This table contains 9 crystals of space group Pmc2_1 and their band gap and volume per atom, each calculated with r2SCAN+rVV10 in VASP.

```
crystal   band gap (eV)  volume per atom (Å³)
Te                 0.00                  32.7
Ge4Te3Se           0.48                  26.3
GeSnTeSe           0.56                  27.9
Ge2TeSe            0.71                  26.2
Sn2SeS             0.74                  26.0
GeSnSe2            0.93                  25.3
W2TeS3             1.01                  20.1
Ge2SeS             1.23                  22.3
SrPbO2             1.68                  17.5
```

As a rule, though with exceptions, the crystals with a larger band gap have a smaller volume per atom. The tendency does not hold for GeSnTeSe and Ge4Te3Se. The band gap of GeSnTeSe is larger, 0.56 eV against 0.48 eV, but its volume per atom, 27.9 Å³, is larger than that of Ge4Te3Se, 26.3 Å³.

Of the crystals listed, Te has the largest volume per atom (32.7 Å³) and SrPbO2 the smallest volume per atom (17.5 Å³). Averaged over the 5 crystals that contain tellurium, the volume per atom is 26.6 Å³, against 22.8 Å³ for the rest.